Using r2SCAN as implemented in VASP, the maximum gap near the Fermi level, change in volume per atom and distance to the site's neighbours were computed for 16 point defects in crystals that contain arsenic. The table summarizes these values.

| crystal | crystal structure | defect | max. gap near the Fermi level (eV) | change in volume (%) | mean distance to neighbours (Å) |
|---|---|---|---|---|---|
| Al4SbAs3 | P-43m | P-doped, cell of 32 atoms | 1.31 | -2.4 | 2.39 |
| Al4SbAsP2 | R3m | Se-doped, cell of 32 atoms | 0.84 | -1.8 | 2.55 |
| YAlAsP | Pmm2 | 25% Si | 0.29 | -1.5 | 2.37 |
| Al3CuAs2Se2 | P-4m2 | S-doped, cell of 32 atoms | 1.07 | -0.7 | 2.44 |
| GaInAsP | I2_12_12_1 | 25% Cd | 0.85 | -0.3 | 2.59 |
| Ga6As5P | P3m1 | Zn-doped, cell of 36 atoms | 1.12 | -0.3 | 2.42 |
| SrCd2As2 | P-3m1 | La-doped, cell of 30 atoms | 0.71 | 0.1 | 3.14 |
| AlInAs2 | P3m1 | Si-doped, cell of 36 atoms | 0.76 | 0.4 | 2.46 |
| CdAs2 | I4_122 | Se-doped, cell of 24 atoms | 0.46 | 1.2 | 2.69 |
| Ga2AsP | Cm | 5.56% Sn | 1.38 | 1.6 | 2.56 |
| InAs | zinc blende | Te-doped, cell of 32 atoms | 0.36 | 2.5 | 2.82 |
| Ga3In2As4P | R3m | Sn-doped, cell of 30 atoms | 0.24 | 2.6 | 2.66 |
| AlIn2AsP2 | P3m1 | Te-doped, cell of 24 atoms | 1.06 | 2.6 | 2.84 |
| Al2GaAs3 | P3m1 | Te-doped, cell of 24 atoms | 1.46 | 2.8 | 2.68 |
| Al4GaAs5 | Cm | 25% Cd | 1.41 | 4.0 | 2.63 |
| Al5GaAs6 | Cm | 20% Pb | 0.28 | 7.0 | 2.76 |

As a rule, though not without exceptions, the crystals whose change in volume per atom is larger are also those whose distance to the site's neighbours is larger. Not every pair follows this rule. With 4.0 % against 0.1 %, Al4GaAs5 with 25% Cd has a larger change in volume per atom than La-doped SrCd2As2, but its distance to the site's neighbours is smaller: 2.63 Å compared with 3.14 Å. The change in volume per atom ranges from -2.4 % for P-doped Al4SbAs3 to 7.0 % for Al5GaAs6 with 20% Pb.